### Effective electron mass and minimum direct gap of crystals of space group P4_2/mnm

I ran r2SCAN calculations in VASP for 11 crystals of space group P4_2/mnm. The table gives their effective electron mass and minimum direct gap.

```
crystal  electron mass (mₑ)  minimum direct gap (eV)
Ga3Fe                  0.95                     0.89
MgO                    0.38                     4.18
ZnO                    0.20                     1.20
BeSe                   0.45                     3.88
HfNb2O6                0.75                     0.35
Ga3Ru                  0.65                     0.91
BeS                    0.46                     4.39
MnF2                   0.53                     3.12
HfO2                   0.77                     4.53
K2Zn6O7                0.27                     1.37
KNiPS4                 1.04                     1.22
```

I see no clear relation between effective electron mass and minimum direct gap in this table.